We calculated mean nearest-neighbour distance, density and minimum direct gap for 7 crystals that contain ruthenium with r2SCAN+rVV10, running the unnamed code. The values follow. The mean atomic mass is not a calculated result but follows from the formula.

| crystal | mean nearest-neighbour distance (Å) | density (g/cm³) | mean atomic mass (u) | minimum direct gap (eV) |
|---|---|---|---|---|
| Ru2SiGe (P2_1) | 2.408 | 9.277 | 75.71 | 0.3 |
| RuSi (P2_13) | 2.376 | 8.293 | 64.58 | 0.4 |
| RuSb2 (Pnnm) | 2.635 | 8.967 | 114.86 | 0.6 |
| RuAs2 (Pnnm) | 2.450 | 8.309 | 83.64 | 1.0 |
| RuP2 (Pnnm) | 2.273 | 6.228 | 54.34 | 1.1 |
| RuAsS (P2_1/c) | 2.328 | 7.149 | 69.35 | 1.4 |
| RuTeSe (Pmn2_1) | 2.514 | 8.290 | 102.55 | 1.4 |

The mean nearest-neighbour distance is largest for RuSb2 and smallest for RuP2. Broadly, mean nearest-neighbour distance rises with mean atomic mass. The tendency fails for RuAsS and RuSi: mean atomic mass 69.35 u against 64.58 u, mean nearest-neighbour distance 2.328 Å against 2.376 Å. The crystal with the higher mean atomic mass, RuAsS, has the smaller mean nearest-neighbour distance. In the series RuP2 2.273 Å, RuAs2 2.450 Å, RuSb2 2.635 Å, one element moves down its group and the mean nearest-neighbour distance rises each time.